The table lists effective electron mass and minimum direct gap for 8 crystals that contain magnesium, calculated with RPBE in SIESTA. Relaxation of the structures had been done earlier, with PBE. The mean atomic mass follows directly from each formula and is not an output of the calculations.

```
crystal,structure,electron mass (mₑ),mean atomic mass (u),minimum direct gap (eV)
Mg5ZnO6,P2/m,0.325,23.6,3.75
MgZnSiGeO6,R3,0.325,28.6,3.60
Mg5CdO6,P2/m,0.313,27.5,2.93
Mg2GeSnO6,R3,0.303,33.6,3.16
MgZn4Te5,R3m,0.106,92.4,1.50
Mg2ZnHgTe4,R3m,0.098,103.1,0.90
Mg2Cd2HgSe5,P3m1,0.096,86.9,0.55
Mg2Zn2HgTe5,R3m,0.091,101.8,0.89
```

A larger effective electron mass generally goes with a larger minimum direct gap here, though not in every case. The tendency fails for Mg5CdO6 compared with Mg2GeSnO6. Its effective electron mass is larger (0.313 mₑ against 0.303 mₑ), but its minimum direct gap is smaller (2.93 eV against 3.16 eV). The 4 crystals that contain oxygen have a mean effective electron mass of 0.317 mₑ, the others one of 0.098 mₑ.